Crystals with the rock-salt structure: calculated lattice parameter a and Young's modulus

For each of 13 crystals with the rock-salt structure, the workflow calculated the lattice parameter a and Young's modulus with r2SCAN, using the unnamed plane-wave code. The results are collected in the following table.

| crystal | a (Å) | Young's modulus (GPa) |
|---|---|---|
| ScN | 4.498 | 400.4 |
| HfN | 4.525 | 415.0 |
| CdO | 4.706 | 142.8 |
| VSi | 4.868 | 74.7 |
| PaN | 4.946 | 259.4 |
| NbP | 5.066 | 228.6 |
| AlAs | 5.260 | 110.9 |
| CdS | 5.454 | 100.5 |
| GeTe | 5.974 | 106.5 |
| ScBi | 6.010 | 92.5 |
| LaAs | 6.201 | 108.8 |
| YSb | 6.210 | 100.2 |
| TlBr | 6.685 | 17.5 |

Across the table, crystals with a larger lattice parameter a mostly have a lower Young's modulus, although the link is not strict. A counterexample appears with LaAs and VSi: with 6.201 Å against 4.868 Å, LaAs has the larger lattice parameter a, and still its Young's modulus is higher, at 108.8 GPa compared with 74.7 GPa. Of the crystals in the table, HfN has the highest Young's modulus, at 415.0 GPa, and TlBr the lowest Young's modulus, at 17.5 GPa. A mean Young's modulus of 358.3 GPa is found for the 3 crystals that contain nitrogen, and one of 108.3 GPa for the remaining crystals.